## Crystals that contain sulfur: calculated band gap, formation energy and volume per atom

In what follows, 9 crystals that contain sulfur are compared by their band gap, formation energy and volume per atom, all calculated with r2SCAN in VASP.

| crystal | structure | band gap (eV) | formation energy (eV/atom) | volume per atom (Å³) |
|---|---|---|---|---|
| MgTiS3 | P1 | 0.380 | −1.462 | 20.01 |
| Cs2S3 | Cmc2_1 | 1.687 | −1.005 | 35.14 |
| CdS | P3m1 | 1.546 | −0.796 | 25.46 |
| Pb5Se2S3 | R-3m | 0.669 | −0.676 | 27.76 |
| NbRe3Te4S4 | R3m | 0.000 | −0.563 | 22.44 |
| Cd3Hg3SeS5 | P3m1 | 0.344 | −0.486 | 26.39 |
| TlCuS2 | I-42d | 0.000 | −0.327 | 22.24 |
| GeSb2Te2S2 | Imm2 | 0.000 | −0.066 | 28.76 |
| GeAs2Te2S2 | Imm2 | 0.000 | 0.053 | 25.29 |

On average, the band gap is 0.000 eV for the 3 crystals that contain tellurium, against 0.771 eV for the rest. As a rule, the band gap tends to be smaller where the formation energy is higher. For CdS, the formation energy of −0.796 eV/atom exceeds the −1.462 eV/atom of MgTiS3, yet its band gap is larger, 1.546 eV against 0.380 eV, contrary to the trend.

Calculations of this kind do not show whether all of these crystals can be made, and some of them exist only on paper.